**Table of density of states at the Fermi level and net spin moment per atom for crystals that contain vanadium**

We ran PBE calculations in GPAW for 10 crystals that contain vanadium and report their density of states at the Fermi level and net spin moment per atom in the following table.

```json
[
  {"crystal": "VN (zinc blende)", "DOS at the Fermi level (states/eV per atom)": 1.194, "net moment per atom (μB)": 0.412},
  {"crystal": "VWSb2 (P-3m1)", "DOS at the Fermi level (states/eV per atom)": 0.850, "net moment per atom (μB)": 0.216},
  {"crystal": "VWO5 (I4mm)", "DOS at the Fermi level (states/eV per atom)": 0.327, "net moment per atom (μB)": 0.038},
  {"crystal": "VWSe4 (Cmmm)", "DOS at the Fermi level (states/eV per atom)": 0.915, "net moment per atom (μB)": 0.114},
  {"crystal": "HfVCoSi2 (I-4m2)", "DOS at the Fermi level (states/eV per atom)": 0.705, "net moment per atom (μB)": 0.389},
  {"crystal": "HfVN2 (P-3m1)", "DOS at the Fermi level (states/eV per atom)": 0.457, "net moment per atom (μB)": 0.301},
  {"crystal": "VWS4 (Cmmm)", "DOS at the Fermi level (states/eV per atom)": 0.845, "net moment per atom (μB)": 0.075},
  {"crystal": "VO2 (rutile)", "DOS at the Fermi level (states/eV per atom)": 0.495, "net moment per atom (μB)": 0.333},
  {"crystal": "VFe2Sn (Ama2)", "DOS at the Fermi level (states/eV per atom)": 0.797, "net moment per atom (μB)": 0.953},
  {"crystal": "VO2 (fluorite)", "DOS at the Fermi level (states/eV per atom)": 0.650, "net moment per atom (μB)": 0.333}
]
```

For these crystals, knowing the density of states at the Fermi level tells you little about the net spin moment per atom. The highest density of states at the Fermi level belongs to VN, at 1.194 states/eV per atom. The lowest belongs to VWO5, at 0.327 states/eV per atom.